Here we collect calculated values of the maximum zone-centre phonon frequency without LO shift and mean nearest-neighbour distance for 15 crystals of space group Pmmm. Every value comes from PET-OMat-S calculations run in UPET.

```
crystal       max. phonon at Γ, no LO shift (cm⁻¹)  mean nearest-neighbour distance (Å)
TiTa2VC4                                       732                                 2.18
AlCuAgPt                                       237                                 2.66
CsCdI2Cl                                       197                                 3.09
Co3Ni2IrRu2                                    245                                 2.54
Ti3TaSi4                                       381                                 2.60
MnFe2Ni                                        268                                 2.49
Al4NiCu2Ru                                     399                                 2.55
CaAlAgAs2                                      236                                 2.73
CaLiAlAs2                                      377                                 2.68
Ge2Sn2TeS3                                     217                                 2.85
ZrHfGe2O8                                      847                                 1.99
ZrHfSiGe                                       330                                 2.74
Cs2Sn2Br3Cl3                                   222                                 3.09
MnFeCo2                                        267                                 2.46
Ba2Li3LaO7                                     613                                 2.15
```

The maximum zone-centre phonon frequency without LO shift and the mean nearest-neighbour distance tend to move in opposite directions: a higher maximum zone-centre phonon frequency without LO shift mostly goes with a smaller mean nearest-neighbour distance. Compare Ti3TaSi4 with MnFeCo2. The maximum zone-centre phonon frequency without LO shift is 381 cm⁻¹ for Ti3TaSi4 and 267 cm⁻¹ for MnFeCo2, so Ti3TaSi4 has the higher maximum zone-centre phonon frequency without LO shift, but its mean nearest-neighbour distance is larger: 2.60 Å against 2.46 Å. Bear in mind that such calculations say nothing about whether each of these crystals can be made. Some are known only on paper.